**Minimum direct gap and mean nearest-neighbour distance of films that contain antimony**

The table below lists 8 films that contain antimony with their minimum direct gap and mean nearest-neighbour distance, all calculated with PBEsol in Quantum ESPRESSO.

| crystal | crystal structure | film | minimum direct gap (eV) | mean nearest-neighbour distance (Å) |
|---|---|---|---|---|
| NaSbO3(100) | Pnma | 11.0 Å | 0.95 | 2.0210 |
| B3Sb2As(100) | Imm2 | 3.6 Å | 1.21 | 2.0535 |
| Ga2In2SbAs3(010) | Cm | 8.4 Å | 0.92 | 2.5265 |
| In2SbP(11-20) | R3m | 8.8 Å | 0.91 | 2.6029 |
| In5Sb2As3(100) | I-4m2 | 4.4 Å | 0.91 | 2.6518 |
| GaInSb2(100) | Pmn2_1 | 8.9 Å | 1.16 | 2.6769 |
| Sb4Te3Se3(110) | P-1 | 7.0 Å | 0.69 | 2.6911 |
| CaZn2Sb2(0001) | – | 8 Å, Zn at the surface | 0.24 | 2.8112 |

There is a general tendency for the mean nearest-neighbour distance to be smaller in crystals whose minimum direct gap is larger. Compare GaInSb2(100) with Ga2In2SbAs3(010). Although the minimum direct gap of GaInSb2(100) (1.16 eV) is larger than that of Ga2In2SbAs3(010) (0.92 eV), the mean nearest-neighbour distance of GaInSb2(100) (2.6769 Å) is larger than that of Ga2In2SbAs3(010) (2.5265 Å). Among these crystals, CaZn2Sb2(0001) has the largest mean nearest-neighbour distance, at 2.8112 Å, and NaSbO3(100) the smallest mean nearest-neighbour distance, at 2.0210 Å.